# Young's modulus and transverse speed of sound of crystals that contain sulfur

What follows is a table of 12 crystals that contain sulfur together with their Young's modulus and transverse speed of sound, each value calculated with PET-OMAD-S in UPET.

```
crystal       structure  Young's modulus (GPa)  transverse speed of sound (km/s)
Cu3AgGe2S6           P1                     66                              2.28
CuS         zinc blende                     43                              1.78
AlGa3Te2S4           Cm                     47                              2.17
Cd3SnS4           Pm-3m                     84                              2.32
Li3NbTe2S2         Cmm2                     11                              1.22
Be2TeS            P-4m2                    121                              3.46
Na3Li4AgS4        P-43m                     27                              2.01
W2MoS9             Cmmm                     91                              3.02
Ga2CS              P3m1                    139                              3.40
Zn6Te4SeS          C222                     66                              2.14
HfSnS4             C2/c                     49                              1.96
ZnHgS2            P-4m2                     63                              1.94
```

The two properties tend to move together: where the Young's modulus is higher, the transverse speed of sound is usually higher too. A counterexample appears with ZnHgS2 and AlGa3Te2S4: with 63 GPa against 47 GPa, ZnHgS2 has the higher Young's modulus, and still its transverse speed of sound is lower, at 1.94 km/s compared with 2.17 km/s. Looking at the Young's modulus column, Ga2CS stands at the top with 139 GPa, whereas Li3NbTe2S2, at 11 GPa, has the lowest Young's modulus of the table.

Some of these crystals exist only on paper, and calculations like these cannot show whether all of them can be made.